For 7 point defects in crystals that contain molybdenum we calculated the density of states near the Fermi level and distance to the site's neighbours with PBEsol, using the unnamed code, and collected the results in the table below.

```
crystal    crystal structure                      defect  DOS within 0.4 eV of the Fermi level (states/eV per atom)  mean distance to neighbours (Å)
Ta5W4Mo               P4/mmm  Zr-doped, cell of 40 atoms                                                       0.77                             2.81
Pt2WMo                  Pmm2  Pb-doped, cell of 32 atoms                                                       0.64                             2.85
WMo2                    C2/m                      25% Pb                                                       0.62                             2.83
VMo4Si2Ge             I4/mcm  Zn-doped, cell of 32 atoms                                                       0.61                             2.60
MoP                 P6_3/mmc                       25% C                                                       0.42                             2.26
ReMoTe2S2               Imm2                    6.25% Sb                                                       0.42                             2.66
WMoSi2C4                P3m1  Ga-doped, cell of 32 atoms                                                       0.40                             2.01
```

As a rule, the density of states near the Fermi level is higher where the distance to the site's neighbours is larger. This is a tendency, not a strict law. Compare Pb-doped Pt2WMo with Zr-doped Ta5W4Mo. Although Pb-doped Pt2WMo has the larger distance to the site's neighbours (2.85 Å, against 2.81 Å), its density of states near the Fermi level of 0.64 states/eV per atom is lower than the 0.77 states/eV per atom of Zr-doped Ta5W4Mo.